Below are the calculated change in volume per atom and distance to the site's neighbours of 10 point defects in crystals that contain silicon. All values were obtained with MACE-MPA-0 in MACE 0.3.16.

```
crystal,crystal structure,defect,change in volume (%),mean distance to neighbours (Å)
Pd4Pt2Si2Ge,Amm2,"Zn-doped, cell of 36 atoms",-0.40,2.583
HfNi2Si2,I4/mmm,"Co-doped, cell of 25 atoms",-0.12,2.250
RuSi,P2_13,"Ir-doped, cell of 32 atoms",0.11,2.717
NiPd2Pt5Si8,Pm,6.25% Ga,0.42,2.625
PdIrSi2,Pmm2,16.7% Ga,1.02,2.734
Ag2HgSiSe2S2,C2,"Te-doped, cell of 32 atoms",1.27,2.549
TiSi,Cmmm,"Hf-doped, cell of 32 atoms",1.39,2.828
BaSrSi4,P-3m1,"Bi-doped, cell of 24 atoms",3.84,2.788
VCoSi,half-Heusler,25% Pd,4.09,2.488
Si3SnO8,C2/m,"In-doped, cell of 36 atoms",4.85,2.096
```

The distance to the site's neighbours ranges from 2.096 Å for In-doped Si3SnO8 to 2.828 Å for Hf-doped TiSi. The distance to the site's neighbours varies without clear dependence on the change in volume per atom in this table.